Values of mean nearest-neighbour distance and density in a set of crystals of space group Cm that contain phosphorus

We calculated the mean nearest-neighbour distance and density of 12 crystals of space group Cm that contain phosphorus with SevenNet-0, using SevenNet, and list them in the following table. Mean atomic masses follow directly from the formulas and are not calculation results.

\begin{tabular}{lrrr}
\hline
crystal & mean atomic mass (u) & mean nearest-neighbour distance (Å) & density (g/cm³) \\
\hline
Al5InP3N3 & 32 & 2.079 & 3.4 \\
Al6SbAsP4 & 40 & 2.402 & 3.0 \\
AlGa4P4N & 44 & 2.234 & 3.9 \\
Ga6SbAsP4 & 62 & 2.403 & 4.6 \\
Ba3SrMg2P3Cl3 & 62 & 2.771 & 3.3 \\
AlIn3As2P2 & 73 & 2.514 & 4.6 \\
Al3In3SbAs4P & 73 & 2.504 & 4.5 \\
In7As2P3N2 & 77 & 2.409 & 5.4 \\
Ga3InSb2P2 & 79 & 2.490 & 4.9 \\
In6SbAsP4 & 84 & 2.602 & 4.9 \\
TaWMo2P4 & 85 & 2.453 & 9.5 \\
AlIn2Sb2P & 89 & 2.568 & 4.8 \\
\hline
\end{tabular}

In most cases, the higher the mean atomic mass, the higher the density. AlIn2Sb2P runs against this trend: its mean atomic mass is higher than that of In7As2P3N2 (89 u against 77 u), yet its density is lower (4.8 g/cm³ against 5.4 g/cm³).

Although the atoms of AlIn2Sb2P are heavier, its density is below that of In7As2P3N2. Its volume per atom of 30.852 Å³, compared with 23.676 Å³ for In7As2P3N2, accounts for this. The mean atomic mass of In6SbAsP4 (84 u) is close to that of TaWMo2P4 (85 u), yet their density values differ clearly (4.9 g/cm³ and 9.5 g/cm³).